**Table of band gaps for crystals that contain copper**

For 12 crystals that contain copper, band gaps were calculated with PBEsol+U using VASP. The results are given below. Atomic positions and cell parameters were taken from a preceding r2SCAN relaxation. Mean atomic masses are obtained from the formulas, not from the calculations.

| crystal | structure | mean atomic mass (u) | band gap (eV) |
|---|---|---|---|
| AlInCu2Te4 | I-4 | 97 | 0.9 |
| CsCuO | I4/mmm | 71 | 1.6 |
| CuBiF4 | R-3m | 58 | 2.7 |
| Sr2CuO3 | Immm | 48 | 0.0 |
| Cu2O | Pn-3m | 48 | 0.8 |
| CrCuS2 | R3m | 45 | 0.5 |
| CuSbF4 | R-3m | 44 | 2.7 |
| NiCuO2 | Pmmm | 39 | 0.0 |
| NiCuO2 | P-4m2 | 39 | 0.0 |
| NaCuO | I4/mmm | 34 | 1.7 |
| Ca2CuO3 | Immm | 32 | 0.0 |
| CuPN2 | I-42d | 31 | 2.4 |

No clear relation between band gap and mean atomic mass is seen in this table. Mean band gap: 0.6 eV for the 7 crystals that contain oxygen, 1.8 eV for the remaining crystals.